Table of minimum direct gaps for crystals that contain chlorine

This table gives the minimum direct gaps of 11 crystals that contain chlorine. The values come from PBEsol calculations run in Quantum ESPRESSO 7.5. The crystal structures had been relaxed with PBE before these calculations. The mean atomic mass follows directly from the formula of each crystal.

| crystal | minimum direct gap (eV) | mean atomic mass (u) |
|---|---|---|
| Cs2Ge2Br3Cl3 (P-4m2) | 0.802 | 75.7 |
| CdHSeCl (P6_3mc) | 1.579 | 57.0 |
| CsCdI2Cl (Pmmm) | 1.646 | 106.9 |
| CsSnI2Cl (Pmmm) | 1.735 | 108.2 |
| Rb2YAuCl6 (Fm-3m) | 2.393 | 67.0 |
| Pb2ClOF (Cmme) | 2.666 | 97.0 |
| Ba2ClOF (Cmme) | 3.076 | 69.0 |
| LaCl3 (P6_3/m) | 3.968 | 61.3 |
| NaCl (rock salt) | 4.849 | 29.2 |
| LiCl (wurtzite) | 5.744 | 21.2 |
| Li2ClF (P4/mmm) | 6.425 | 17.1 |

The largest minimum direct gap in the table belongs to Li2ClF, at 6.425 eV. The smallest belongs to Cs2Ge2Br3Cl3, at 0.802 eV. The mean atomic mass and the minimum direct gap tend to move in opposite directions. Where the mean atomic mass is higher, the minimum direct gap is mostly smaller. Pb2ClOF and CdHSeCl go against this tendency. Pb2ClOF has the higher mean atomic mass of the two (97.0 u against 57.0 u). Yet its minimum direct gap is larger (2.666 eV against 1.579 eV). The comparison of CsSnI2Cl with Cs2Ge2Br3Cl3 gives another counterexample. For mean atomic mass, the values are 108.2 u for CsSnI2Cl and 75.7 u for Cs2Ge2Br3Cl3, so the mean atomic mass of CsSnI2Cl is higher. For minimum direct gap, the values are 1.735 eV for CsSnI2Cl and 0.802 eV for Cs2Ge2Br3Cl3, so the minimum direct gap of CsSnI2Cl is larger. Among the crystals, 3 contain caesium. Their mean minimum direct gap is 1.394 eV, against 3.837 eV for the rest.